Calculations with SevenNet-0 in SevenNet 0.13.0 gave the volume per atom and elastic constant C44 of 15 crystals that contain carbon shown in the table.

```json
[
  {"crystal": "Al3InC2O2", "structure": "P3m1", "volume per atom (Å³)": 12.8, "C44 (GPa)": 51},
  {"crystal": "K5AuSeC", "structure": "R3m", "volume per atom (Å³)": 41.7, "C44 (GPa)": 0},
  {"crystal": "ZrHfAsC", "structure": "P4/mmm", "volume per atom (Å³)": 16.4, "C44 (GPa)": 61},
  {"crystal": "Hf4AlGaC2", "structure": "P-6m2", "volume per atom (Å³)": 16.8, "C44 (GPa)": 52},
  {"crystal": "TiC", "structure": "rock salt", "volume per atom (Å³)": 10.2, "C44 (GPa)": 133},
  {"crystal": "TaSi7C8", "structure": "R3m", "volume per atom (Å³)": 10.9, "C44 (GPa)": 87},
  {"crystal": "Si3GeSnC3", "structure": "R3m", "volume per atom (Å³)": 14.1, "C44 (GPa)": 48},
  {"crystal": "Hf5CN4", "structure": "R-3m", "volume per atom (Å³)": 11.9, "C44 (GPa)": 123},
  {"crystal": "Ge11C", "structure": "P3m1", "volume per atom (Å³)": 21.4, "C44 (GPa)": 21},
  {"crystal": "Si2GeSnC2", "structure": "P3m1", "volume per atom (Å³)": 15.6, "C44 (GPa)": 38},
  {"crystal": "CaFeCO2", "structure": "P4/mmm", "volume per atom (Å³)": 11.0, "C44 (GPa)": 36},
  {"crystal": "ScGaCdC2", "structure": "P-4m2", "volume per atom (Å³)": 15.1, "C44 (GPa)": 43},
  {"crystal": "Ti3Al3C5", "structure": "P6_3/mmc", "volume per atom (Å³)": 10.8, "C44 (GPa)": 119},
  {"crystal": "ZrTaSiC", "structure": "R3m", "volume per atom (Å³)": 15.1, "C44 (GPa)": 88},
  {"crystal": "Ti2CN", "structure": "P4/mmm", "volume per atom (Å³)": 9.9, "C44 (GPa)": 135}
]
```

The data show a general tendency for elastic constant C44 to fall as volume per atom rises. One exception: volume per atom is 16.4 Å³ for ZrHfAsC and 11.0 Å³ for CaFeCO2, while elastic constant C44 is 61 GPa for ZrHfAsC and 36 GPa for CaFeCO2, so the elastic constant C44 of ZrHfAsC is higher despite its larger volume per atom. Similar volume per atom does not imply similar elastic constant C44: CaFeCO2 has 11.0 Å³ and 36 GPa, Ti3Al3C5 has 10.8 Å³ and 119 GPa. The largest value of volume per atom belongs to K5AuSeC (41.7 Å³), the smallest to Ti2CN (9.9 Å³).